Crystals of space group P3m1 that contain antimony: calculated minimum direct gaps

Listed below are 9 crystals of space group P3m1 that contain antimony together with their minimum direct gaps, as calculated with LDA using GPAW 26.7.0. The geometries had been optimized with r2SCAN prior to the calculations reported here. The column with the mean atomic mass is derived from the formula and not from any calculation.

| crystal | mean atomic mass (u) | minimum direct gap (eV) |
|---|---|---|
| InAlSb2 | 96.3 | 0.18 |
| Ca2Mg4Bi3Sb | 92.6 | 0.74 |
| GaAlSb2 | 85.1 | 0.16 |
| Al5InSb6 | 81.7 | 0.53 |
| Al2GaSb3 | 81.5 | 0.37 |
| Ga2BSbAs2 | 70.3 | 0.66 |
| Al2SbAs | 62.7 | 0.31 |
| AlGaSbP | 62.4 | 0.20 |
| Al6SbAs4P | 51.2 | 0.50 |

With 0.74 eV, the minimum direct gap of Ca2Mg4Bi3Sb is the largest in the table. That of GaAlSb2, 0.16 eV, is the smallest. Knowing the minimum direct gap of a crystal in this table gives no clear indication of its mean atomic mass.